# Point defects in crystals that contain mercury: calculated distance to the site's neighbours and change in volume per atom

This table covers 10 point defects in crystals that contain mercury. The columns give distance to the site's neighbours and change in volume per atom, calculated with MACE-MPA-0 using MACE 0.3.16.

<table>
<tr><th>crystal</th><th>crystal structure</th><th>defect</th><th>mean distance to neighbours (Å)</th><th>change in volume (%)</th></tr>
<tr><td>Hg2TeS</td><td>P-4m2</td><td>12.5% Br, −0.5% biaxial strain in the (001) plane</td><td>3.087</td><td>1.3</td></tr>
<tr><td>Cd5Hg2Te6Se</td><td>Imm2</td><td>Bi-doped, cell of 28 atoms</td><td>2.874</td><td>0.2</td></tr>
<tr><td>ZnCd2Hg2Te5</td><td>R3m</td><td>6.67% Sb</td><td>2.737</td><td>-0.3</td></tr>
<tr><td>HgPt2Se3</td><td>P-3m1</td><td>25% Au</td><td>2.719</td><td>-0.2</td></tr>
<tr><td>Cd3Hg3Te2SeS3</td><td>P31m</td><td>Au-doped, cell of 36 atoms</td><td>2.668</td><td>-0.9</td></tr>
<tr><td>Ga2HgSe4</td><td>I-4</td><td>10% Ti</td><td>2.440</td><td>0.4</td></tr>
<tr><td>ZnHgS2</td><td>P3m1</td><td>Li-doped, cell of 36 atoms</td><td>2.392</td><td>-1.4</td></tr>
<tr><td>MgZn3Hg2S6</td><td>Cm</td><td>Ga-doped, cell of 24 atoms</td><td>2.333</td><td>0.0</td></tr>
<tr><td>CdHgS2</td><td>R3m</td><td>Al-doped, cell of 28 atoms</td><td>2.301</td><td>-1.9</td></tr>
<tr><td>ZnHgTeS</td><td>R3m</td><td>N-doped, cell of 32 atoms</td><td>2.205</td><td>-2.8</td></tr>
</table>

Crystals with a larger change in volume per atom mostly have a larger distance to the site's neighbours as well. Ga2HgSe4 with 10% Ti and ZnCd2Hg2Te5 with 6.67% Sb go against the tendency. The change in volume per atom is larger for Ga2HgSe4 with 10% Ti, at 0.4 % against -0.3 %. Its distance to the site's neighbours is still smaller, at 2.440 Å against 2.737 Å. For the distance to the site's neighbours, N-doped ZnHgTeS marks the low end of the table and Hg2TeS with 12.5% Br the high end. The mean distance to the site's neighbours is 2.714 Å among the 5 crystals that contain tellurium. It is 2.437 Å among the others.